## Table of minimum direct gaps for crystals that contain indium

For 7 crystals that contain indium, this entry gives minimum direct gaps as obtained from HSE06@PBE calculations in GPAW 26.7.0. The crystal structures had been relaxed with PBEsol before these calculations. Being fixed by the formula, the mean atomic mass is listed for reference and was not calculated.

| crystal | mean atomic mass (u) | minimum direct gap (eV) |
|---|---|---|
| Al4GaInP6 (C222) | 39.86 | 2.3 |
| GaInO3 (R3c) | 46.51 | 3.4 |
| NaInS2 (R-3m) | 50.48 | 3.0 |
| TaNbIn2O8 (P2) | 52.62 | 5.5 |
| InBAsP (Pmn2_1) | 57.88 | 0.8 |
| TaInO4 (P-4m2) | 59.96 | 5.0 |
| NaIn2AgS4 (C2/m) | 61.09 | 2.0 |

The minimum direct gap ranges from 0.8 eV for InBAsP to 5.5 eV for TaNbIn2O8. In this set, the mean atomic mass does not follow the minimum direct gap in any recognizable way.